Calculated values of maximum atomic spin moment and maximum gap near the Fermi level for point defects in crystals that contain iodine

For 12 point defects in crystals that contain iodine I calculated the maximum atomic spin moment and maximum gap near the Fermi level with HSE06, running the calculations in VASP 6.6.1. The results are in the table that follows. The geometries were fixed in advance by a relaxation with PBEsol, and these calculations used them as they were.

| crystal | crystal structure | defect | max. spin moment of an atom (μB) | max. gap near the Fermi level (eV) |
|---|---|---|---|---|
| MgI2 | – | I vacancy, sheet, cell of 35 atoms | 0.032 | 2.60 |
| CsTlICl | P4mm | I vacancy, cell of 31 atoms | 0.043 | 2.09 |
| Cs2SnI3Cl3 | R3m | Cs vacancy (site 1 of 2), cell of 35 atoms | 0.071 | 1.45 |
| Cs2Mg2I3Br3 | P-6m2 | Ag-doped, cell of 30 atoms | 0.170 | 3.89 |
| Na6ICl5 | Cmmm | Na vacancy (site 1 of 4), cell of 23 atoms | 0.246 | 5.20 |
| PbI2 | – | Bi-doped, sheet, cell of 36 atoms | 0.345 | 2.58 |
| Cs2ZrI6 | Fm-3m | 12.5% Ba | 0.350 | 2.02 |
| CsRbIBr | P4/mmm | 12.5% Te | 0.468 | 2.72 |
| CdI2 | – | 4.17% S, sheet | 0.476 | 2.34 |
| Cs2IBr | P4/mmm | Se-doped, cell of 32 atoms | 0.512 | 2.61 |
| Ba2SbI | P3m1 | Sb-on-I antisite, cell of 36 atoms | 0.567 | 1.49 |
| AsI3 | – | Zr-doped, sheet, cell of 32 atoms | 0.617 | 1.85 |

The largest maximum atomic spin moment in the table belongs to Zr-doped AsI3, at 0.617 μB, and the smallest to the I vacancy in MgI2, at 0.032 μB. In this table I see no clear relation between the maximum gap near the Fermi level and the maximum atomic spin moment. A similar maximum gap near the Fermi level does not guarantee a similar maximum atomic spin moment. The I vacancy in MgI2 has 2.60 eV and Bi-doped PbI2 has 2.58 eV, but their maximum atomic spin moments are 0.032 μB and 0.345 μB. Of the crystals in the table, 3 contain chlorine. Their mean maximum atomic spin moment is 0.120 μB, while the others average 0.393 μB.